Crystals with the half-Heusler structure: mean nearest-neighbour distance and band gap

The table holds calculated mean nearest-neighbour distance and band gap of 16 crystals with the half-Heusler structure. Method: rev-vdW-DF2. Program: CP2K.

| crystal | mean nearest-neighbour distance (Å) | band gap (eV) |
|---|---|---|
| AlCuIr | 2.464 | 0.00 |
| TiCoSb | 2.554 | 1.08 |
| RuWSi | 2.517 | 0.00 |
| RuMoSi | 2.515 | 0.00 |
| LiAuSb | 2.796 | 0.00 |
| TiPdSi | 2.538 | 0.85 |
| TiNiSi | 2.405 | 0.79 |
| LiGaC | 2.159 | 1.26 |
| PdPtSi | 2.477 | 0.00 |
| ScPtSb | 2.767 | 0.62 |
| LuPdBi | 2.879 | 0.00 |
| NbRuSi | 2.561 | 0.00 |
| HfPdSi | 2.621 | 0.73 |
| AlCuRu | 2.458 | 0.00 |
| LiZnP | 2.487 | 1.30 |
| ZrPdSi | 2.640 | 0.82 |

The band gap varies without clear relation to the mean nearest-neighbour distance. TiCoSb and NbRuSi have nearly the same mean nearest-neighbour distance, 2.554 Å and 2.561 Å. Their band gap differs clearly: 1.08 eV against 0.00 eV. Going down the group, the mean nearest-neighbour distance changes direction: TiPdSi 2.538 Å, ZrPdSi 2.640 Å, HfPdSi 2.621 Å. LuPdBi has the largest mean nearest-neighbour distance in the table, 2.879 Å. The smallest mean nearest-neighbour distance belongs to LiGaC, with 2.159 Å.